### Point defects in crystals that contain silver: maximum shift of a host atom and defect formation energy

The table below lists the maximum shift of a host atom and defect formation energy of 10 point defects in crystals that contain silver, all calculated with PBE in the unnamed code.

| crystal | crystal structure | defect | max. shift of a host atom (Å) | defect formation energy (eV) |
|---|---|---|---|---|
| CrAgSe2 | R3m | F interstitial, +1% biaxial strain in the (0001) plane, cell of 29 atoms | 1.861 | -1.4 |
| AlAgSb4O12 | P2/m | F interstitial, cell of 37 atoms | 0.779 | -0.5 |
| Co3Ag3Sn2 | R-3m | Co vacancy (11-fold site), cell of 31 atoms | 0.104 | -0.2 |
| Cu3AgPt | R3m | Ag-on-Pt antisite, cell of 35 atoms | 0.028 | 0.6 |
| Al2CuAg | P2/m | Cu vacancy, cell of 31 atoms | 0.117 | 0.6 |
| AgBiAsI | R3m | As vacancy, cell of 27 atoms | 1.021 | 0.7 |
| AlAg | Pmmn | H interstitial, −1.2% biaxial strain in the (010) plane, cell of 33 atoms | 0.191 | 0.9 |
| CuAgAu3Sn3 | Pm | Au vacancy (site 3 of 3), cell of 31 atoms | 0.741 | 0.9 |
| InAgSe2 | I-42d | Ag vacancy, cell of 31 atoms | 0.182 | 0.9 |
| Ag3Sb | Pmmn | Ag interstitial, cell of 33 atoms | 1.209 | 1.9 |

The Ag interstitial in Ag3Sb has the highest defect formation energy here, 1.9 eV, while the F interstitial in CrAgSe2 has the lowest defect formation energy, -1.4 eV. Sorting by maximum shift of a host atom leaves the defect formation energy without a clear pattern.

Each defect is neutral, and its energy is computed for atoms exchanged with the pure elements.